This table holds calculated band gap, volume per atom and density for 8 crystals that contain thallium. The method was r2SCAN+D3(BJ), run in GPAW. One column is different: the mean atomic mass is taken from the formula, not from the calculations.

| crystal | structure | band gap (eV) | volume per atom (Å³) | mean atomic mass (u) | density (g/cm³) |
|---|---|---|---|---|---|
| Li2TlSb | Heusler | 0.442 | 21.1 | 85 | 6.68 |
| TlAg | CsCl type | 0.000 | 22.1 | 156 | 11.73 |
| Ga2TlP3 | I-4m2 | 1.019 | 22.3 | 73 | 5.42 |
| AlGaTlP3 | P3m1 | 0.971 | 22.3 | 66 | 4.88 |
| CsTlF2 | P4/mmm | 3.373 | 24.1 | 94 | 6.47 |
| NbTlTe2Se2 | P-6m2 | 0.000 | 25.6 | 118 | 7.67 |
| In2TlP3 | I-4m2 | 0.437 | 25.9 | 88 | 5.63 |
| SrTl | CsCl type | 0.000 | 32.8 | 146 | 7.40 |

Crystals with a larger band gap tend to have a lower density. The rule is not strict. Compare CsTlF2 and AlGaTlP3. CsTlF2 has the larger band gap, 3.373 eV against 0.971 eV. But its density, 6.47 g/cm³, is higher than the 4.88 g/cm³ of AlGaTlP3.